# Current results on band gap and net spin moment per atom for crystals that contain oxygen

The table below lists the band gap and net spin moment per atom I have calculated so far for 20 crystals that contain oxygen, using r2SCAN in GPAW. The starting point was a set of structures relaxed earlier with PBEsol. Mean atomic masses follow from the formulas alone. They are not output of the calculations.

| crystal | structure | mean atomic mass (u) | band gap (eV) | net moment per atom (μB) |
|---|---|---|---|---|
| CrAgO2 | C2/m | 48.0 | 1.5 | 0.000 |
| NaLiMn2O4 | Pmm2 | 25.5 | 1.6 | 0.000 |
| NiO | R-3m | 37.3 | 2.4 | 0.000 |
| CoO | R3m | 37.5 | 0.5 | 0.000 |
| Ti3VO6 | R3 | 29.1 | 0.0 | 0.101 |
| CuRh2O4 | spinel | 47.6 | 0.0 | 0.112 |
| TiTaO4 | Cmmm | 48.8 | 0.0 | 0.127 |
| HfVO4 | P-4m2 | 48.9 | 0.0 | 0.167 |
| MgCd2Cu2HgO6 | Cm | 56.1 | 0.0 | 0.168 |
| Na3Cr3GeO8 | P2/m | 28.4 | 2.8 | 0.200 |
| NiWO4 | P2/c | 51.1 | 1.5 | 0.333 |
| La2AlFeO6 | R-3m | 45.7 | 0.0 | 0.383 |
| InFe3O6 | R3 | 37.8 | 1.5 | 0.500 |
| V2O3 | R-3c | 30.0 | 0.0 | 0.519 |
| BaMnO3 | P6_3mc | 48.1 | 1.1 | 0.600 |
| BaMnO3 | R-3m | 48.1 | 1.3 | 0.600 |
| CrO2 | fluorite | 28.0 | 0.7 | 0.667 |
| NbFeO4 | Cmmm | 35.5 | 0.6 | 0.833 |
| BiFeO3 | R3c | 62.6 | 0.0 | 0.957 |
| NiO | rock salt | 37.3 | 0.6 | 1.000 |

The values of band gap do not follow the net spin moment per atom in any obvious way. Averaged over the 4 crystals that contain iron, the net spin moment per atom is 0.668 μB. For the rest it is 0.287 μB.